Below are 10 crystals of space group Pm with their formation energy, mean nearest-neighbour distance, shear modulus and density. All values were calculated with PET-OMAD-S using UPET.

| crystal | formation energy (eV/atom) | mean nearest-neighbour distance (Å) | shear modulus (GPa) | density (g/cm³) |
|---|---|---|---|---|
| Cu2AgSn | 0.01 | 2.663 | 32.84 | 9.6 |
| Ga5InAs4P2 | −0.30 | 2.416 | 36.05 | 5.0 |
| Al2Ga2InAs3P2 | −0.36 | 2.416 | 35.77 | 4.3 |
| AlGa3In4N8 | −0.38 | 1.999 | 70.63 | 6.3 |
| Hg2Pb6Se5S3 | −0.43 | 2.726 | 16.34 | 8.2 |
| Cd2Pb6Se5S3 | −0.52 | 2.910 | 21.02 | 7.9 |
| Zn2Pb6Se5S3 | −0.52 | 2.669 | 18.89 | 7.3 |
| TaNbW2C2N2 | −0.75 | 2.194 | 218.86 | 13.7 |
| YSc2AlN4 | −1.66 | 2.032 | 51.02 | 4.1 |
| Zr3Hf5C2N6 | −1.75 | 2.249 | 151.74 | 11.3 |

Of all entries, TaNbW2C2N2 has the highest shear modulus, at 218.86 GPa, and Hg2Pb6Se5S3 the lowest, at 16.34 GPa. Where the shear modulus is higher, the mean nearest-neighbour distance is mostly smaller. The tendency fails for TaNbW2C2N2 and AlGa3In4N8. Although TaNbW2C2N2 has the higher shear modulus (218.86 GPa against 70.63 GPa), its mean nearest-neighbour distance is larger (2.194 Å against 1.999 Å). The 4 crystals that contain nitrogen have a mean shear modulus of 123.06 GPa, the others one of 26.82 GPa.

Caution: not every crystal here is known to be makeable, and some exist only on paper.